## Crystals of space group P3m1 that contain bismuth: lattice parameter a and density

This table covers 11 crystals of space group P3m1 that contain bismuth. Its columns give the lattice parameter a and density, computed with PBEsol using the unnamed plane-wave code. One column is different. The mean atomic mass comes from the formula, not from the calculations.

| crystal | a (Å) | density (g/cm³) | mean atomic mass (u) |
|---|---|---|---|
| LaZnAuBi2 | 4.7395 | 9.4 | 163.84 |
| AlIn2Bi3 | 4.6655 | 6.8 | 147.26 |
| Mg3BiSb | 4.6031 | 5.0 | 80.73 |
| GaInBiSb | 4.5443 | 6.4 | 128.82 |
| In3Bi2P | 4.5386 | 6.6 | 132.23 |
| LaBiTe2F2 | 4.2310 | 6.7 | 106.85 |
| PdPtSnBi | 4.1958 | 12.4 | 157.30 |
| Al2GaBiAs2 | 4.1588 | 5.2 | 80.42 |
| Al4In2BiAs4P | 4.1195 | 4.8 | 73.10 |
| Ga3BiP2 | 4.0268 | 5.6 | 80.02 |
| Ga2InBi3N6 | 3.4297 | 8.3 | 80.44 |

LaZnAuBi2 has the largest lattice parameter a here, 4.7395 Å. Ga2InBi3N6 has the smallest, 3.4297 Å. Now compare the mean atomic mass with the lattice parameter a. Crystals whose mean atomic mass is higher mostly have a larger lattice parameter a too. This is a tendency, not a strict rule.

PdPtSnBi and Mg3BiSb break the pattern. The mean atomic mass of PdPtSnBi is higher: 157.30 u against 80.73 u. But its lattice parameter a is smaller: 4.1958 Å against 4.6031 Å. Compare Mg3BiSb and Ga2InBi3N6. Their mean atomic mass is nearly the same, 80.73 u and 80.44 u. Their lattice parameter a is clearly different, 4.6031 Å and 3.4297 Å.